The table below lists distance to the site's neighbours, change in volume per atom and substitution energy for 11 point defects in crystals that contain silicon, all calculated with PBE in the unnamed plane-wave code.

| crystal | crystal structure | defect | mean distance to neighbours (Å) | change in volume (%) | substitution energy (eV) |
|---|---|---|---|---|---|
| ZrSi2 | Cmcm | Mo-doped, cell of 30 atoms | 2.75 | -1.61 | 2.0 |
| Si4Ge5Sn | I-4m2 | B-doped, cell of 30 atoms | 2.15 | -2.81 | 0.9 |
| TiCoNiSi6 | P3m1 | Ru-doped, cell of 36 atoms | 2.41 | 1.56 | 0.8 |
| NiSi | Pnma | As-doped, cell of 32 atoms | 2.49 | 1.07 | 0.7 |
| TiSiGe | F222 | Zn-doped, cell of 36 atoms | 2.73 | 0.15 | 0.6 |
| CoPtSi2 | Pmc2_1 | Fe-doped, cell of 32 atoms | 2.53 | -0.03 | 0.3 |
| SiGe | Iba2 | Sn-doped, cell of 32 atoms | 2.63 | 1.49 | 0.3 |
| V2CoNiSi2 | P-4m2 | Ta-doped, cell of 24 atoms | 2.63 | 1.72 | 0.0 |
| Zr3Co2Ni2Si5 | Pmm2 | Ru-doped, cell of 24 atoms | 2.59 | 1.51 | 0.0 |
| WSiGe | Pmmn | Al-doped, cell of 24 atoms | 2.70 | -0.17 | -0.7 |
| TiSiC2 | Cm | N-doped, cell of 40 atoms | 1.94 | -0.51 | -2.3 |

Sorting by substitution energy leaves the change in volume per atom column without any clear trend. The change in volume per atom runs from -2.81 % for B-doped Si4Ge5Sn up to 1.72 % for Ta-doped V2CoNiSi2. On average, the change in volume per atom is 1.47 % for the 4 crystals that contain nickel and -0.50 % for the others.

We treat the defects as neutral and give their energies for exchange of atoms with the pure elements.